### Table of volume per atom, Poisson's ratio, density and effective hole mass for crystals that contain selenium

This entry holds the volume per atom, Poisson's ratio, density and effective hole mass of 8 crystals that contain selenium, as calculated with PBEsol in VASP.

\begin{tabular}{lrrrr}
\hline
crystal & volume per atom (Å³) & Poisson's ratio & density (g/cm³) & hole mass (mₑ) \\
\hline
Cs2TiAg2Se4 (P4\_2/mcm) & 29.30 & 0.27 & 5.32 & 0.488 \\
CsAu3Se2 (P-3m1) & 29.56 & 0.30 & 8.25 & 0.408 \\
HfSe2 (Pca2\_1) & 22.09 & 0.31 & 8.43 & 0.246 \\
Zn3HgSe4 (P-4m2) & 23.93 & 0.33 & 6.18 & 0.124 \\
Be2Cd3Se4S (I-4m2) & 22.55 & 0.34 & 5.18 & 0.269 \\
Cd5Te4Se (I-4) & 32.93 & 0.35 & 5.81 & 0.134 \\
Cd3Te2Se (I-4m2) & 32.14 & 0.36 & 5.78 & 0.124 \\
Cd4Se3S (Cm) & 27.35 & 0.37 & 5.45 & 0.191 \\
\hline
\end{tabular}

There is a tendency for the effective hole mass to go down as the Poisson's ratio goes up, with some exceptions. Compare Cd4Se3S and Zn3HgSe4: Poisson's ratio 0.37 and 0.33, effective hole mass 0.191 mₑ and 0.124 mₑ. Here the crystal with the higher Poisson's ratio has the larger effective hole mass, against the trend. The highest Poisson's ratio in the table belongs to Cd4Se3S (0.37), the lowest to Cs2TiAg2Se4 (0.27). Among the 4 crystals that contain cadmium, the mean Poisson's ratio is 0.35, compared with 0.30 for the remaining ones.